Change in volume per atom and distance to the site's neighbours for a set of point defects in crystals that contain zirconium

This table covers 19 point defects in crystals that contain zirconium. Its columns show the change in volume per atom and distance to the site's neighbours. Each value is the result of a calculation with SevenNet-l3i5+D3(BJ), done in SevenNet 0.13.0.

<table>
<tr><th>crystal</th><th>crystal structure</th><th>defect</th><th>change in volume (%)</th><th>mean distance to neighbours (Å)</th></tr>
<tr><td>Sr2ZrHfO6</td><td>I4/m</td><td>H-doped, cell of 30 atoms</td><td>0.2</td><td>2.100</td></tr>
<tr><td>ZrGeO4</td><td>I4_1/a</td><td>Ti-doped, cell of 24 atoms</td><td>0.7</td><td>1.849</td></tr>
<tr><td>ZrGe3O8</td><td>Immm</td><td>Hf-doped, cell of 24 atoms</td><td>3.5</td><td>2.058</td></tr>
<tr><td>Zr3HfO8</td><td>Pmm2</td><td>Nb-doped, cell of 24 atoms</td><td>0.2</td><td>1.949</td></tr>
<tr><td>ZrTiPb2O6</td><td>I4mm</td><td>Sb-doped, cell of 40 atoms</td><td>-0.4</td><td>2.158</td></tr>
<tr><td>ZrSn3Se8</td><td>P-3m1</td><td>12.5% I</td><td>6.6</td><td>3.049</td></tr>
<tr><td>ZrCoBi</td><td>half-Heusler</td><td>Pb-doped, cell of 24 atoms</td><td>-0.1</td><td>2.688</td></tr>
<tr><td>ZrSnS4</td><td>P-3m1</td><td>Se-doped, cell of 36 atoms</td><td>0.7</td><td>2.699</td></tr>
<tr><td>Ba2ZrHfO6</td><td>P4/mmm</td><td>N-doped, cell of 30 atoms</td><td>0.6</td><td>2.113</td></tr>
<tr><td>Zr2Hf3Se7S3</td><td>P3m1</td><td>Cl-doped, cell of 45 atoms</td><td>0.1</td><td>2.688</td></tr>
<tr><td>ZrSn3S8</td><td>C2/m</td><td>12.5% Sb</td><td>7.8</td><td>2.862</td></tr>
<tr><td>Zr2Sn2SeS7</td><td>P3m1</td><td>Ga-doped, cell of 36 atoms</td><td>-1.7</td><td>2.483</td></tr>
<tr><td>ZrHfO4</td><td>P-4m2</td><td>12.5% N, −1% biaxial strain in the (001) plane</td><td>-1.0</td><td>2.135</td></tr>
<tr><td>ZrSnO4</td><td>P-3m1</td><td>Cl-doped, cell of 24 atoms</td><td>8.8</td><td>2.616</td></tr>
<tr><td>ZrHfSeS3</td><td>P3m1</td><td>Bi-doped, cell of 24 atoms</td><td>0.3</td><td>3.021</td></tr>
<tr><td>ZrHf2S6</td><td>P-3m1</td><td>As-doped, cell of 36 atoms</td><td>0.0</td><td>2.665</td></tr>
<tr><td>ZrHf3Se8</td><td>P-3m1</td><td>P-doped, cell of 36 atoms</td><td>-0.6</td><td>2.537</td></tr>
<tr><td>Li2ZrTeO6</td><td>R3</td><td>V-doped, cell of 40 atoms</td><td>-0.9</td><td>1.910</td></tr>
<tr><td>ZrTi2Pb3O9</td><td>Pm</td><td>11.1% N</td><td>1.4</td><td>2.095</td></tr>
</table>

Cl-doped ZrSnO4 has the largest change in volume per atom in the table, at 8.8 %. Ga-doped Zr2Sn2SeS7 has the smallest, at -1.7 %. In this set, the distance to the site's neighbours does not track the change in volume per atom. The two seem unrelated.